Calculated volume per atom and maximum zone-centre phonon frequency without LO shift for crystals of space group P2_1/c

In this example, UPET 0.3.1 and PET-MAD-S 1.6 were used to calculate the volume per atom and maximum zone-centre phonon frequency without LO shift for 9 crystals of space group P2_1/c, and the results are collected in the table below. Unlike the other columns, the mean atomic mass comes from the formula alone, not from the calculations.

| crystal | mean atomic mass (u) | volume per atom (Å³) | max. phonon at Γ, no LO shift (cm⁻¹) |
|---|---|---|---|
| LiScN2F2 | 19.65 | 11.6 | 1584 |
| LiScN2Cl2 | 25.14 | 20.4 | 1836 |
| LiNbO3 | 29.57 | 12.0 | 871 |
| LiBiO3 | 52.78 | 13.5 | 708 |
| WMoO4 | 57.30 | 11.0 | 739 |
| RuAs4 | 80.15 | 18.9 | 278 |
| HfS2 | 80.87 | 20.3 | 414 |
| RuSb4 | 117.62 | 25.3 | 210 |
| PdPtTe4 | 135.32 | 25.0 | 151 |

One trend stands out: when the maximum zone-centre phonon frequency without LO shift is higher, the mean atomic mass is in most cases lower. Looking closely, LiScN2Cl2 and LiScN2F2 do not fit the pattern. The maximum zone-centre phonon frequency without LO shift is 1836 cm⁻¹ for LiScN2Cl2 and 1584 cm⁻¹ for LiScN2F2, while the mean atomic mass is 25.14 u for LiScN2Cl2 and 19.65 u for LiScN2F2, so the mean atomic mass of LiScN2Cl2 is higher. The 4 crystals that contain lithium have a mean maximum zone-centre phonon frequency without LO shift of 1250 cm⁻¹. For the others, the mean is 358 cm⁻¹.